Point defects in crystals that contain titanium: substitution energy and maximum atomic spin moment

Here we list substitution energy and maximum atomic spin moment for 8 point defects in crystals that contain titanium. The calculations used PBEsol and were run in Quantum ESPRESSO 7.5.

| crystal | crystal structure | defect | substitution energy (eV) | max. spin moment of an atom (μB) |
|---|---|---|---|---|
| BaTiO3 | R3m | V-doped, +1% biaxial strain in the (0001) plane, cell of 35 atoms | 2.5 | 0.590 |
| TiVC2 | P4/mmm | Mn-doped, cell of 32 atoms | 2.4 | 1.681 |
| BaSrTi2O6 | Cm | Fe-doped, cell of 30 atoms | 6.4 | 1.577 |
| SrTiO3 | cubic perovskite | Mn-doped, cell of 40 atoms | 4.3 | 2.325 |
| TiSiC2 | P3m1 | V-doped, cell of 36 atoms | 0.5 | 0.076 |
| TiAu2 | I4/mmm | Nb-doped, cell of 27 atoms | 1.2 | 0.305 |
| TiP2O7 | Pa-3 | Si-doped, cell of 40 atoms | 0.8 | 0.131 |
| MgTiO3 | C2/m | N-doped, cell of 30 atoms | 5.5 | 0.512 |

As a rule of thumb, a higher substitution energy comes with a larger maximum atomic spin moment in this table. Some crystals do not follow it. N-doped MgTiO3 is an exception. Its substitution energy is higher than that of Mn-doped TiVC2 (5.5 eV against 2.4 eV). Yet its maximum atomic spin moment is smaller: 0.512 μB against 1.681 μB. Fe-doped BaSrTi2O6 and Mn-doped SrTiO3 also break the trend. Substitution energy: 6.4 eV for Fe-doped BaSrTi2O6, 4.3 eV for Mn-doped SrTiO3. Maximum atomic spin moment: 1.577 μB for Fe-doped BaSrTi2O6, 2.325 μB for Mn-doped SrTiO3. So Fe-doped BaSrTi2O6 has the higher substitution energy but the smaller maximum atomic spin moment. 5 crystals in the table contain oxygen. Their mean substitution energy is 3.9 eV, against 1.4 eV for the rest. The highest substitution energy belongs to Fe-doped BaSrTi2O6 (6.4 eV). The lowest substitution energy belongs to V-doped TiSiC2 (0.5 eV). All defects carry no charge. Atoms are exchanged with the pure elements when computing the energies.